For 10 crystals that contain cadmium, the density, band gap and volume per atom were calculated with RPBE. The calculations were performed with SIESTA 5.4.2, and the results are collected in the table. The mean atomic mass depends only on the chemical formula and is therefore not a result of the calculations.

| crystal | density (g/cm³) | band gap (eV) | volume per atom (Å³) | mean atomic mass (u) |
|---|---|---|---|---|
| Mg2CdO3 (Cm) | 4.0 | 1.5 | 14.31 | 35 |
| Mg2Zn3Cd2O7 (R3m) | 4.9 | 0.3 | 13.97 | 42 |
| KCdF3 (cubic perovskite) | 3.7 | 3.3 | 18.65 | 42 |
| Mg2ZnCd3Se5S (P3m1) | 4.2 | 1.1 | 28.63 | 73 |
| MgCdSe2 (P3m1) | 4.2 | 1.5 | 29.37 | 74 |
| ScCd (CsCl type) | 5.7 | 0.0 | 22.84 | 79 |
| ZnCd5Se5S (Pm) | 5.1 | 0.7 | 28.86 | 88 |
| Cd7Se5S2 (Immm) | 6.2 | 0.0 | 23.82 | 89 |
| La2CdSi (Amm2) | 5.8 | 0.0 | 29.97 | 105 |
| CdPbTeS (R3m) | 6.9 | 0.4 | 29.00 | 120 |

Where the density is higher, the mean atomic mass is mostly higher too. One deviation from the trend is found when Mg2Zn3Cd2O7 is compared with Mg2ZnCd3Se5S: with a higher density (4.9 g/cm³ against 4.2 g/cm³), Mg2Zn3Cd2O7 nevertheless has a mean atomic mass that is lower (42 u against 73 u). Mg2ZnCd3Se5S is less dense than Mg2Zn3Cd2O7 even though its atoms are heavier on average. This follows from the volume per atom, which is 28.63 Å³ for Mg2ZnCd3Se5S and 13.97 Å³ for Mg2Zn3Cd2O7. A mean density of 4.3 g/cm³ is obtained for the 4 crystals that contain magnesium, compared with 5.6 g/cm³ for the rest.